# Crystals that contain lithium and their calculated band gap and effective electron mass

Collected here are the band gap and effective electron mass of 7 crystals that contain lithium. None of the values is taken from experiment, since each was obtained in an mTASK calculation with VASP. Before these calculations, the crystal structures had been relaxed with r2SCAN.

| crystal | structure | band gap (eV) | electron mass (mₑ) |
|---|---|---|---|
| LiTa2AgSe6 | R3 | 1.051 | 0.51 |
| LiTa2AgS6 | R3 | 1.246 | 0.51 |
| Li2TaBiO6 | R3 | 2.469 | 0.63 |
| LiHfAlPd | F-43m | 1.357 | 0.99 |
| LiZrAlPd | F-43m | 1.361 | 1.09 |
| LiTaO2 | P6_3/mmc | 2.370 | 1.45 |
| LiTiAlPd | F-43m | 1.211 | 3.00 |

Along the series LiTiAlPd 3.00 mₑ, LiZrAlPd 1.09 mₑ, LiHfAlPd 0.99 mₑ, in which a single element is replaced by the next heavier member of its group, the effective electron mass falls at every step. Comparing the band gap with the effective electron mass, we find no consistent pattern in these data. Averaged over the 4 crystals that contain tantalum, the effective electron mass comes to 0.78 mₑ, compared with 1.69 mₑ for the others.